**Lattice parameter a and density of crystals of the CsCl type**

The lattice parameter a and density of 9 crystals of the CsCl type were calculated with PBEsol+D3(BJ) in VASP, and the results are collected in the following table. The mean atomic mass is included for reference. It is derived from the formula rather than from the calculations.

| crystal | a (Å) | mean atomic mass (u) | density (g/cm³) |
|---|---|---|---|
| BaZn | 3.93 | 101.36 | 5.6 |
| BiS | 3.49 | 120.52 | 9.4 |
| ZnCu | 2.87 | 64.46 | 9.0 |
| LaIn | 3.83 | 126.86 | 7.5 |
| TiNi | 2.93 | 53.28 | 7.0 |
| NaCl | 3.38 | 29.22 | 2.5 |
| YTl | 3.68 | 146.64 | 9.8 |
| KI | 4.13 | 83.00 | 3.9 |
| TiAl | 3.11 | 37.42 | 4.1 |

Density and mean atomic mass are positively correlated in this set: crystals whose density is higher mostly have a higher mean atomic mass. ZnCu and BaZn run counter to this tendency. With 9.0 g/cm³, ZnCu has a higher density than BaZn with 5.6 g/cm³, but a lower mean atomic mass: 64.46 u compared with 101.36 u. That BaZn is less dense than ZnCu while having heavier atoms is explained by the greater room its atoms occupy, with a volume per atom of 30.3 Å³ against 11.8 Å³. Density is mean atomic mass divided by volume per atom, so this is the whole explanation. A further deviation concerns TiNi. Its density is higher than that of KI (7.0 g/cm³ against 3.9 g/cm³), but its mean atomic mass is nevertheless lower, at 53.28 u compared with 83.00 u for KI. The lower density of KI compared with TiNi, despite its heavier atoms, follows from its volume per atom of 35.3 Å³, against 12.6 Å³. Density being mean atomic mass over volume per atom, no other factor is involved. The highest density in the table belongs to YTl (9.8 g/cm³), the lowest density to NaCl (2.5 g/cm³).